Listed here are 13 crystals that contain platinum with their volume per atom and density. These are calculated values, obtained with optB88-vdW in CP2K, not measurements.

```
crystal	structure	volume per atom (Å³)	density (g/cm³)
Li2PtH6	Fm-3m	8.329	4.8
Li2Pt	P6_3/mmc	13.738	8.4
AlPt	P2_13	14.943	12.3
ZnPt3	Cu3Au type	15.301	17.7
GaPt6SiGe	P-6	15.635	15.8
TiPtSi2	Pmn2_1	15.707	7.9
AgPt3	Cu3Au type	16.170	17.8
Pt4SiGe3	Pm	16.961	12.6
CaCdPt2	Heusler	19.281	11.7
TaPtS4	P2/m	20.267	6.9
Hg3Pt2Sn	R3m	23.456	13.1
PtSnSe4	P-3m1	24.349	7.2
Cs2PtI6	Fm-3m	42.200	5.3
```

In this table the density and the volume per atom show no clear relation to each other. The density of a crystal equals its mean atomic mass divided by its volume per atom. Taking the mass in u and the volume in Å³, one multiplies by 1.6605 to obtain g/cm³. Among these crystals the density is highest for AgPt3 and lowest for Li2PtH6, with values of 17.8 g/cm³ and 4.8 g/cm³.